# Films that contain silicon: work function and density of states near the Fermi level

This table holds 11 films that contain silicon. The work function and density of states near the Fermi level shown for each were calculated with PBE in ABINIT. Before these calculations, I relaxed the crystal structures with a different method, PBEsol.

| crystal | crystal structure | film | work function (eV) | DOS within 0.2 eV of the Fermi level (states/eV per atom) |
|---|---|---|---|---|
| YbSi(001) | – | 8 Å, Si at the surface | 3.3 | 1.9 |
| Yb2SiSb(001) | – | 8 Å, Sb at the surface | 3.1 | 1.4 |
| TaPdMoSi2Ge(100) | – | 8 Å, Pd at the surface | 4.5 | 0.7 |
| WSi2(001) | I4/mmm | 7.8 Å | 4.5 | 0.6 |
| TaMoSi2Ge2(100) | – | 8 Å, Ge at the surface | 4.2 | 0.6 |
| Pt2Si(100) | I4/mmm | 7.9 Å | 5.2 | 0.6 |
| TiPdSi2(010) | Pmc2_1 | 9.5 Å | 4.6 | 0.6 |
| Rh3Si2(0001) | – | 10 Å, Rh at the surface | 4.6 | 0.5 |
| SiC(10-10) | NiAs type | 9.9 Å | 6.0 | 0.4 |
| PtSi(001) | Pnma | 14.8 Å | 4.7 | 0.3 |
| PtRh2Si2(0001) | – | 10 Å, Pt at the surface | 4.8 | 0.3 |

Crystals with a larger work function mostly have a lower density of states near the Fermi level. Compare Pt2Si(100) with Rh3Si2(0001): with work function values of 5.2 eV and 4.6 eV, the work function of Pt2Si(100) is larger. Its density of states near the Fermi level, however, is higher, at 0.6 states/eV per atom against 0.5 states/eV per atom.